**Table of densities: crystals of three elements**

We calculated densities for 11 crystals of three elements with PBE+D3(BJ), running VASP. The values follow. The mean atomic mass is not a calculated result but follows from the formula.

| crystal | structure | density (g/cm³) | mean atomic mass (u) |
|---|---|---|---|
| As5P3O12 | P1 | 3.7 | 33 |
| Si2GeC | P6_3mc | 3.9 | 35 |
| CoSnH3 | Cmcm | 6.0 | 36 |
| Mo4SeS7 | P3m1 | 5.4 | 57 |
| As4Se3S3 | Cm | 4.8 | 63 |
| W2S3O3 | Cmm2 | 4.8 | 64 |
| Hf2TiS6 | P-3m1 | 5.4 | 66 |
| SnSeS | P-6m2 | 5.6 | 77 |
| Ga7InSe8 | P3m1 | 5.1 | 77 |
| TiSn3Te8 | P-3m1 | 6.8 | 119 |
| CuHgI4 | P-4m2 | 6.0 | 129 |

- Crystals with a higher density mostly have a higher mean atomic mass as well.
- CoSnH3 and Ga7InSe8 go against this tendency. The density of CoSnH3 is 6.0 g/cm³ and that of Ga7InSe8 is 5.1 g/cm³, but the mean atomic mass of CoSnH3, 36 u, is lower than that of Ga7InSe8, 77 u.
- More room per atom explains why Ga7InSe8 is less dense than CoSnH3 even with heavier atoms. Its volume per atom is 25.007 Å³, against 9.988 Å³ for CoSnH3.